We look at 8 crystals of space group I4/mcm that contain cobalt. The table gives their lattice parameter a and formation energy. The values were calculated in VASP with PBEsol.

<table>
<tr><th>crystal</th><th>a (Å)</th><th>formation energy (eV/atom)</th></tr>
<tr><td>Al5Co</td><td>6.19</td><td>−0.272</td></tr>
<tr><td>CoSn2</td><td>6.27</td><td>−0.149</td></tr>
<tr><td>In2Co</td><td>6.23</td><td>−0.021</td></tr>
<tr><td>CoMo2</td><td>5.88</td><td>−0.002</td></tr>
<tr><td>Co2Ni</td><td>5.44</td><td>0.252</td></tr>
<tr><td>MnCo2</td><td>5.53</td><td>0.294</td></tr>
<tr><td>Co2Ir</td><td>5.61</td><td>0.446</td></tr>
<tr><td>Co2Ru</td><td>5.64</td><td>0.550</td></tr>
</table>

- Sort the crystals by lattice parameter a. The formation energy then mostly falls. So a larger lattice parameter a tends to mean a lower formation energy.
- The trend fails for Co2Ru and Co2Ni. Their lattice parameter a values are 5.64 Å and 5.44 Å. Their formation energy values are 0.550 eV/atom and 0.252 eV/atom. The formation energy of Co2Ru is higher, although its lattice parameter a is larger.
- CoSn2 has the largest lattice parameter a in the table, 6.27 Å. The smallest lattice parameter a belongs to Co2Ni, with 5.44 Å.